**Band gap and mean nearest-neighbour distance across sheets that contain bismuth**

For 13 sheets that contain bismuth, band gap and mean nearest-neighbour distance were calculated with LDA, using GPAW. The results are tabulated below.

| crystal | form | band gap (eV) | mean nearest-neighbour distance (Å) |
|---|---|---|---|
| GeBi2Se4 | single layer | 0.000 | 2.7859 |
| NbBiSe4 | single layer | 0.000 | 2.6077 |
| SnBi2Se4 | single layer | 0.000 | 2.8309 |
| NbBiCl | 2 layers | 0.000 | 2.6540 |
| TaNbBi2Se8 | single layer | 0.000 | 2.6034 |
| FeBi2Se4 | single layer | 0.000 | 2.7067 |
| GeBi2Te2Se2 | single layer | 0.184 | 2.8646 |
| InGeBiTe4 | single layer | 0.335 | 2.9176 |
| GeBi2Te4 | single layer | 0.394 | 2.9751 |
| Bi3SbSe6 | single layer | 0.631 | 2.8223 |
| Bi3SbS6 | single layer | 0.757 | 2.6921 |
| Bi3SbTe6 | single layer | 0.819 | 3.0140 |
| Bi2Te3 | single layer | 0.932 | 3.0520 |

- The 3 crystals that contain antimony have a mean band gap of 0.736 eV. The others average 0.184 eV.
- Crystals with a larger band gap mostly have a larger mean nearest-neighbour distance as well.
- Bi3SbS6 and SnBi2Se4 go against this tendency. Bi3SbS6 has the larger band gap (0.757 eV against 0.000 eV), yet its mean nearest-neighbour distance is smaller: 2.6921 Å against 2.8309 Å.